# Values of minimum direct gaps for crystals that contain titanium

The following table covers 6 crystals that contain titanium. It shows their calculated minimum direct gaps, obtained with CAM-B3LYP in VASP. The atomic positions and cell shapes had already been relaxed with r2SCAN. The present calculations start from those structures. One column needs no calculation at all. The mean atomic mass comes straight from the chemical formula.

| crystal | structure | mean atomic mass (u) | minimum direct gap (eV) |
|---|---|---|---|
| Ti2N2O | I4/mmm | 27.9 | 5.02 |
| SrTiO3 | P2_1/m | 36.7 | 9.05 |
| TiSnO3 | P2_1/m | 42.9 | 6.29 |
| BaTiO3 | P2_1/m | 46.6 | 8.97 |
| ZrHf2TiO8 | C2/m | 52.0 | 7.27 |
| PbTiO3 | P2_1/m | 60.6 | 7.24 |

The minimum direct gap is largest for SrTiO3 (9.05 eV) and smallest for Ti2N2O (5.02 eV). Put the mean atomic mass column next to the minimum direct gap column and no pattern appears. In this set there is no clear link between them.